For 15 crystals of space group C2 that contain oxygen, the formation energy, mean nearest-neighbour distance and band gap were calculated at the r2SCAN level using the unnamed plane-wave code. The results are collected in the following table.

| crystal | formation energy (eV/atom) | mean nearest-neighbour distance (Å) | band gap (eV) |
|---|---|---|---|
| Al2In2S5O | -1.1350 | 2.26 | 1.222 |
| Lu4S5O | -2.5101 | 2.46 | 2.744 |
| Li4ZrCO6 | -2.3470 | 1.69 | 5.003 |
| LuInSi2O7 | -2.9948 | 1.73 | 4.227 |
| ZrHf2Ti4SnO16 | -3.2688 | 1.89 | 3.400 |
| Si6GeSnO16 | -2.6509 | 1.63 | 4.725 |
| Sr3Cu2PbO6 | -1.9812 | 2.14 | 0.940 |
| AlGaP2O8 | -2.5796 | 1.57 | 5.745 |
| K4TiCO6 | -2.1438 | 1.89 | 4.266 |
| TiSn2O6 | -2.2203 | 1.92 | 3.502 |
| Si3CO8 | -2.4556 | 1.52 | 6.747 |
| LuYSi2O7 | -3.5015 | 1.74 | 5.376 |
| YScTa2O8 | -3.4861 | 1.95 | 4.367 |
| Li4GeCO6 | -1.9942 | 1.64 | 5.034 |
| ScInGe2O7 | -2.3021 | 1.81 | 3.654 |

The band gap ranges from 0.940 eV for Sr3Cu2PbO6 to 6.747 eV for Si3CO8. A larger band gap mostly goes with a smaller mean nearest-neighbour distance in this table. The trend does not hold for every pair. LuYSi2O7 has the larger band gap (5.376 eV against 4.725 eV), yet its mean nearest-neighbour distance is larger than that of Si6GeSnO16 (1.74 Å against 1.63 Å). The 4 crystals that contain silicon have a mean band gap of 5.269 eV. The others have a mean of 3.625 eV.